# Computed net spin moment per atom, density of states near the Fermi level and degree of spin polarisation near the Fermi level for crystals that contain vanadium

For this table we took 7 crystals that contain vanadium and ran PBEsol calculations in Quantum ESPRESSO 7.5 to get their net spin moment per atom, density of states near the Fermi level and degree of spin polarisation near the Fermi level. Before any of this, the crystal structures had been relaxed with PBE. We did not compute the mean atomic mass. We just read it off the chemical formula.

| crystal | structure | net moment per atom (μB) | DOS within 0.2 eV of the Fermi level (states/eV per atom) | degree of spin polarisation (%) | mean atomic mass (u) |
|---|---|---|---|---|---|
| V2NiPt3Si2 | Pm | 0.06 | 0.8 | 7 | 100 |
| HfV3N4 | Cmmm | 0.14 | 0.7 | 30 | 48 |
| Ca2VCoO6 | P4/mmm | 0.17 | 0.4 | 64 | 29 |
| Zr2HfVN4 | P4mm | 0.19 | 0.5 | 33 | 58 |
| VO2 | P4_2/mnm | 0.33 | 0.5 | 92 | 28 |
| VMnN | I-4m2 | 0.47 | 0.7 | 8 | 40 |
| Li2VS2 | P-4m2 | 0.60 | 0.4 | 86 | 26 |

For degree of spin polarisation near the Fermi level, the range ran from 7 % for V2NiPt3Si2 up to 92 % for VO2. We saw degree of spin polarisation near the Fermi level run against density of states near the Fermi level in the main, so that a higher density of states near the Fermi level usually went with a lower degree of spin polarisation near the Fermi level. VO2 and Ca2VCoO6 were among the cases that broke the trend. With 0.5 states/eV per atom, VO2 had a density of states near the Fermi level that was higher than the 0.4 states/eV per atom of Ca2VCoO6, and still its degree of spin polarisation near the Fermi level of 92 % was higher than the 64 % of Ca2VCoO6. Among the 3 crystals that contain nitrogen, the average degree of spin polarisation near the Fermi level was 24 %, against 62 % among all the others.